Survey of crystals that contain nitrogen: Debye temperature, shear modulus and density

The table lists the Debye temperature, shear modulus and density of 9 crystals that contain nitrogen, all calculated with SevenNet-l3i5 in SevenNet 0.13.0.

```
crystal     structure  elastic Debye temperature (K)  shear modulus (GPa)  density (g/cm³)
Fe4N            Pm-3m                            416                 54.9              7.8
Sb3N5            Cmcm                            448                 68.0              6.4
ZrCr3N4          R-3m                            530                 73.5              6.5
YAl2InN4         P2/m                            576                 87.4              5.9
TiMoN            Imma                            510                 88.7              7.2
Sc2AlIn3N6       P2/m                            548                 90.3              6.4
ScAlGa2N4          Cm                            633                 93.5              5.6
Y2Sc2InN5         R3m                            583                 98.5              5.7
TaVN2            Imm2                            503                114.7             10.9
```

As a rule, though not without exceptions, a higher Debye temperature goes with a lower density in this table. The tendency does not hold for TiMoN and Sb3N5. The Debye temperature of TiMoN is higher (510 K against 448 K), but its density is higher (7.2 g/cm³ against 6.4 g/cm³). TaVN2 has the highest density in the table, 10.9 g/cm³, and ScAlGa2N4 has the lowest, at 5.6 g/cm³. Whether every crystal here can actually be made is not answered by these calculations. Some are known only on paper.